Point defects in crystals that contain boron and their calculated change in volume per atom and distance to the site's neighbours

For 8 point defects in crystals that contain boron the table gives change in volume per atom and distance to the site's neighbours. The numbers were calculated with SevenNet-l3i5, run in SevenNet 0.13.0.

```json
[
  {"crystal": "ThRu2B2", "crystal structure": "Fddd", "defect": "25% Fe", "change in volume (%)": -3.626, "mean distance to neighbours (Å)": 2.0130},
  {"crystal": "NbB2", "crystal structure": "P6/mmm", "defect": "6.25% C, +1.2% biaxial strain in the (0001) plane", "change in volume (%)": -0.448, "mean distance to neighbours (Å)": 1.7697},
  {"crystal": "FeNi3B4", "crystal structure": "Pm", "defect": "Co-doped, cell of 32 atoms", "change in volume (%)": -0.235, "mean distance to neighbours (Å)": 2.1332},
  {"crystal": "VMoB4", "crystal structure": "Pmmm", "defect": "W-doped, cell of 24 atoms", "change in volume (%)": 1.483, "mean distance to neighbours (Å)": 2.4141},
  {"crystal": "VFeB2", "crystal structure": "Amm2", "defect": "Pt-doped, cell of 28 atoms", "change in volume (%)": 2.167, "mean distance to neighbours (Å)": 2.2786},
  {"crystal": "Ta3Nb3B4C2", "crystal structure": "P-3m1", "defect": "Cl-doped, cell of 36 atoms", "change in volume (%)": 2.375, "mean distance to neighbours (Å)": 2.5198},
  {"crystal": "BP", "crystal structure": "wurtzite", "defect": "4.17% Sn", "change in volume (%)": 2.837, "mean distance to neighbours (Å)": 2.4339},
  {"crystal": "Ga3B4P7", "crystal structure": "I-4m2", "defect": "25% Al", "change in volume (%)": 8.630, "mean distance to neighbours (Å)": 2.3072}
]
```

On the whole, the crystals with a larger distance to the site's neighbours are also the ones with a larger change in volume per atom. Compare Cl-doped Ta3Nb3B4C2 and Ga3B4P7 with 25% Al. The distance to the site's neighbours of Cl-doped Ta3Nb3B4C2 is larger (2.5198 Å against 2.3072 Å), but its change in volume per atom is smaller (2.375 % against 8.630 %). Compare Pt-doped VFeB2 and Ga3B4P7 with 25% Al: the distance to the site's neighbours is almost equal (2.2786 Å against 2.3072 Å), the change in volume per atom is not (2.167 % against 8.630 %). Cl-doped Ta3Nb3B4C2 has the largest distance to the site's neighbours in the table, 2.5198 Å, while NbB2 with 6.25% C has the smallest, 1.7697 Å.